# Films with (11-20) faces that contain phosphorus, calculated electron affinity and minimum direct gap

Listed: 8 films with (11-20) faces that contain phosphorus, with their electron affinity and minimum direct gap from PBE calculations in VASP 6.6.1.

| crystal | crystal structure | film | electron affinity (eV) | minimum direct gap (eV) |
|---|---|---|---|---|
| Al4GaP5(11-20) | R3m | 5.8 Å | 5.10 | 0.520 |
| AlGa2As2P(11-20) | P3m1 | 6.0 Å | 4.84 | 0.628 |
| ZnSiP2(11-20) | P3m1 | 9.5 Å | 4.77 | 0.532 |
| Ga2SbP(11-20) | P3m1 | 6.2 Å | 4.60 | 0.861 |
| Mg2PBr(11-20) | R3m | 8.5 Å | 4.03 | 1.258 |
| InBSbP(11-20) | P3m1 | 7.9 Å | 3.91 | 1.024 |
| Ga5As3P2(11-20) | R3m | 4.0 Å | 3.68 | 1.848 |
| Al3B3PN5(11-20) | – | 9 Å, P at the surface | 3.58 | 1.930 |

- The electron affinity is largest for Al4GaP5(11-20) (5.10 eV) and smallest for Al3B3PN5(11-20) (3.58 eV).
- In most cases, the crystal with the larger minimum direct gap has the smaller electron affinity.
- Counterexample: AlGa2As2P(11-20) and ZnSiP2(11-20). Minimum direct gap: 0.628 eV and 0.532 eV. Electron affinity: 4.84 eV and 4.77 eV. So AlGa2As2P(11-20) has the larger minimum direct gap and yet the larger electron affinity.